## Computed band gap, net spin moment per atom and density for crystals of space group Amm2

For 12 crystals of space group Amm2, the following table gives the band gap, net spin moment per atom and density as calculated with PBE in the unnamed code. The mean atomic mass is not a result of the calculations. It follows directly from the formula.

```
crystal       band gap (eV)  net moment per atom (μB)  mean atomic mass (u)  density (g/cm³)
Zr3RuW2Si3              0.0                      0.01                 91.85            9.209
SrNd4PbO8               0.5                      0.86                 71.41            7.070
Co9Pd                   0.0                      1.52                 63.68            9.299
Rb3KNiHgO4              1.3                      0.20                 61.88            4.290
FeCo9                   0.0                      1.69                 58.62            8.887
Fe2CoNi                 0.0                      1.89                 57.33            8.343
MnCdCu4Sn2S8            0.0                      0.31                 57.21            4.471
Fe4CoNi                 0.0                      2.17                 56.83            8.131
V2PBr                   0.0                      0.00                 53.19            4.891
ZrTiFe2H2               0.0                      0.09                 42.13            6.663
Be3CuO4                 0.0                      0.12                 19.32            3.792
Be3CoO4                 0.2                      0.38                 18.75            3.655
```

Looking down the density column, the largest value belongs to Co9Pd (9.299 g/cm³) and the smallest to Be3CoO4 (3.655 g/cm³). On the whole, crystals with a higher density also have a higher mean atomic mass, though not every pair follows this. Fe4CoNi goes against this: its density is higher than that of Rb3KNiHgO4 (8.131 g/cm³ against 4.290 g/cm³), yet its mean atomic mass is lower (56.83 u against 61.88 u). The heavier atoms of Rb3KNiHgO4 would suggest a higher density, yet it is less dense than Fe4CoNi. The explanation lies in the volume per atom: 23.95 Å³ for Rb3KNiHgO4 and 11.61 Å³ for Fe4CoNi. As density is mean atomic mass over volume per atom, the larger volume decides the outcome. Taking the 4 crystals that contain oxygen on their own, their density averages 4.702 g/cm³. For the remaining crystals the mean is 7.487 g/cm³.

With PBE, volumes are usually a bit larger than the measured values, and the densities correspondingly a bit too low.